**Crystals of three elements, computed density, degree of spin polarisation near the Fermi level and volume per atom**

The table below lists the density, degree of spin polarisation near the Fermi level and volume per atom of 6 crystals of three elements, calculated with LDA in the unnamed plane-wave code. LDA usually gives volumes slightly smaller than measured, and so densities slightly too high.

| crystal | structure | density (g/cm³) | degree of spin polarisation (%) | volume per atom (Å³) |
|---|---|---|---|---|
| MnAuSb | P4/nmm | 10.72 | 28 | 19.3 |
| Ni7CuC2 | P4/mmm | 8.44 | 15 | 9.8 |
| Fe7CuC2 | P4/mmm | 7.99 | 24 | 9.9 |
| CoNiSi | half-Heusler | 6.74 | 48 | 12.0 |
| ZnFeTe2 | R3m | 6.16 | 73 | 25.4 |
| MnZnTe2 | R3m | 5.61 | 50 | 27.8 |

A larger volume per atom generally goes together with a higher degree of spin polarisation near the Fermi level in this table. Comparing MnAuSb with CoNiSi gives a counterexample. The volume per atom is larger for MnAuSb (19.3 Å³ against 12.0 Å³), while the degree of spin polarisation near the Fermi level is lower (28 % against 48 %).